**Computed bulk modulus, density of states near the Fermi level and Fermi velocity of elemental crystals**

The bulk modulus, density of states near the Fermi level and Fermi velocity of 13 elemental crystals were determined by vdW-DF-cx calculations in SIESTA 5.4.2 and are presented below.

```
crystal  structure  bulk modulus (GPa)  DOS within 0.2 eV of the Fermi level (states/eV per atom)  mean Fermi velocity (×10⁵ m/s)
Sb           Pm-3m                61.9                                                        0.5                            16.0
Se           Pm-3m                73.6                                                        0.5                            15.6
In             bcc                38.0                                                        0.5                            15.0
S             Cmmm                92.3                                                        0.4                            14.8
Au             fcc               189.0                                                        0.3                            13.8
Sn           Pm-3m                54.4                                                        0.6                            13.3
Si           Pm-3m                96.1                                                        0.4                            13.2
Cu             fcc               173.1                                                        0.3                            11.3
W              bcc               330.1                                                        0.5                             8.3
Ir             fcc               373.3                                                        0.9                             8.0
Ta             bcc               208.8                                                        1.3                             6.2
Co             fcc               235.6                                                        1.2                             3.7
Ti             fcc               118.3                                                        1.7                             3.5
```

With some exceptions, the crystals with a higher bulk modulus show a lower Fermi velocity. A counterexample is given by W and Ti. With a bulk modulus of 330.1 GPa, W exceeds Ti (118.3 GPa) in this respect, but its Fermi velocity, 8.3 ×10⁵ m/s, is higher than the 3.5 ×10⁵ m/s found for Ti. Similarly, Sb and In depart from the trend: although the bulk modulus of Sb is higher (61.9 GPa compared with 38.0 GPa), its Fermi velocity is higher (16.0 ×10⁵ m/s versus 15.0 ×10⁵ m/s). The bulk modulus ranges from 38.0 GPa for In to 373.3 GPa for Ir.